The table below lists the maximum zone-centre phonon frequency without LO shift, minimum optical phonon frequency, density and longitudinal speed of sound of 10 crystals of space group R-3m, which I calculated with r2SCAN in the unnamed code.

```
crystal   max. phonon at Γ, no LO shift (cm⁻¹)  min. optical phonon at Γ (cm⁻¹)  density (g/cm³)  longitudinal speed of sound (km/s)
Hf2Ni3S2                                   350                           -58.08             9.72                               4.866
Ir3Sn2S2                                   440                           -37.24            11.50                               4.373
AlIn                                       204                            52.13             5.52                               3.260
Ta2Nb3                                     190                           109.43            11.81                               4.647
SnN3                                      1019                           113.17             6.12                               5.528
Re2W3                                      185                           122.65            19.84                               5.371
SrSi2                                      403                           129.15             3.19                               6.166
Y2C                                        401                           129.19             4.54                               4.846
Al2AsP                                     334                           130.00             3.88                               6.631
LiCoO2                                     609                           248.11             5.12                               7.667
```

I find the highest longitudinal speed of sound for LiCoO2, 7.667 km/s, and the lowest longitudinal speed of sound for AlIn, 3.260 km/s. I see a tendency for the minimum optical phonon frequency to follow the longitudinal speed of sound: where the longitudinal speed of sound is higher, the minimum optical phonon frequency is mostly higher too. One exception is SnN3: its longitudinal speed of sound is higher than that of Y2C (5.528 km/s against 4.846 km/s), yet its minimum optical phonon frequency is lower (113.17 cm⁻¹ against 129.19 cm⁻¹). Hf2Ni3S2 and Y2C have nearly the same longitudinal speed of sound (4.866 km/s and 4.846 km/s) but clearly different minimum optical phonon frequencies (-58.08 cm⁻¹ and 129.19 cm⁻¹). In the phonon table below, I list imaginary frequencies as negative numbers. Any negative entry means the structure is not stable in this form.